**A table of work function and net spin moment per atom for films with (110) faces**

I calculated the work function and net spin moment per atom of 12 films with (110) faces with PBE. The program used was SIESTA. The results are collected in the table. A relaxation with PBEsol was done first. The calculations here use the resulting structures.

```
crystal         crystal structure    film  work function (eV)  net moment per atom (μB)
VNiSi(110)           half-Heusler   3.8 Å               4.132                     0.332
VNiP(110)            half-Heusler   3.8 Å               3.906                     0.665
Ni(110)                       fcc   6.1 Å               4.238                     0.693
CoNiCu(110)                  I4mm   8.7 Å               4.512                     0.795
Fe2CoNiB2(110)               Fmm2   3.6 Å               4.227                     0.984
FeCoB(110)                   Fmmm   5.3 Å               4.179                     1.098
MnGa(110)                  P4/mmm  11.3 Å               4.402                     1.353
Fe3Si(110)                  Fm-3m   7.9 Å               4.573                     1.501
MnZn(110)               CsCl type  12.5 Å               4.426                     1.561
FeNi(110)                  P4/mmm   6.9 Å               4.221                     1.680
FeCo(110)               CsCl type   5.9 Å               4.584                     2.259
Fe(110)                       bcc   5.9 Å               4.638                     2.590
```

Of all crystals in the table, Fe(110) has the largest net spin moment per atom, at 2.590 μB. VNiSi(110) has the smallest net spin moment per atom, at 0.332 μB. When the work function is larger, the net spin moment per atom is usually larger too. One exception can be seen when CoNiCu(110) is compared with FeNi(110). CoNiCu(110) has the larger work function, 4.512 eV against 4.221 eV. But its net spin moment per atom is smaller, 0.795 μB against 1.680 μB. In work function, Ni(110) and FeNi(110) are very close, at 4.238 eV and 4.221 eV. In net spin moment per atom, they are far apart, at 0.693 μB and 1.680 μB.